Electron affinity, ionisation energy and minimum direct gap calculated for films with (110) faces

We calculated the electron affinity, ionisation energy and minimum direct gap of 8 films with (110) faces with PBE in GPAW. The table gives the values.

```
crystal,crystal structure,film,electron affinity (eV),ionisation energy (eV),minimum direct gap (eV)
HfSnS4(110),Imma,7.8 Å,5.37,6.2,0.87
CdSe(110),zinc blende,13.2 Å,4.58,5.7,1.12
InAs(110),zinc blende,19.6 Å,4.55,4.8,0.27
SnPb3Te3Se(110),P4/mmm,12.9 Å,3.71,4.3,0.59
Ge(110),diamond,"8.1 Å, H-capped",3.66,4.5,1.15
NaCl(110),rock salt,16.1 Å,1.95,6.3,4.33
Li2BrCl(110),P4/mmm,5.3 Å,1.67,7.0,5.39
KCl(110),rock salt,9.0 Å,1.50,5.8,4.34
```

Of the crystals in the table, HfSnS4(110) had the largest electron affinity, at 5.37 eV, and KCl(110) the smallest electron affinity, at 1.50 eV. On the whole, the minimum direct gap was smaller where the electron affinity was larger, although the tendency was not strict. The tendency did not hold for HfSnS4(110) and InAs(110). Although the electron affinity of HfSnS4(110) was larger (5.37 eV, compared with 4.55 eV), its minimum direct gap came out larger (0.87 eV, compared with 0.27 eV).